### Band gap, electron affinity and ionisation energy of films with (11-20) faces: calculated values

Using GPAW 26.7.0 and HSE06@PBE, we determined the band gap, electron affinity and ionisation energy of 8 films with (11-20) faces. The table summarizes these results. The calculations were carried out on structures relaxed with r2SCAN.

| crystal | crystal structure | film | band gap (eV) | electron affinity (eV) | ionisation energy (eV) |
|---|---|---|---|---|---|
| Ca2BrN(11-20) | R-3m | 7.3 Å | 2.086 | 1.68 | 3.763 |
| BaS(11-20) | NiAs type | 4.4 Å | 3.470 | 1.85 | 5.323 |
| ZnS(11-20) | wurtzite | 7.7 Å | 3.869 | 3.15 | 7.022 |
| Zn2CdSeS2(11-20) | P3m1 | 3.9 Å | 3.452 | 3.30 | 6.755 |
| CdPbSeS(11-20) | P3m1 | 6.1 Å | 1.759 | 3.53 | 5.291 |
| PbS(11-20) | P6_3mc | 6.2 Å | 1.770 | 3.71 | 5.479 |
| ZnCdHgTe3(11-20) | P3m1 | 9.0 Å | 1.853 | 3.74 | 5.595 |
| Al2GaAsP2(11-20) | P3m1 | 5.9 Å | 1.127 | 4.79 | 5.920 |

A larger electron affinity was, as a rule, accompanied by a smaller band gap. One deviation concerned ZnS(11-20) and Ca2BrN(11-20). Although ZnS(11-20) had the larger electron affinity, with 3.15 eV against 1.68 eV, its band gap (3.869 eV) was larger than that of Ca2BrN(11-20) (2.086 eV). The calculations placed Al2GaAsP2(11-20) at the top of the range in electron affinity, with 4.79 eV, and Ca2BrN(11-20) at the bottom, with 1.68 eV.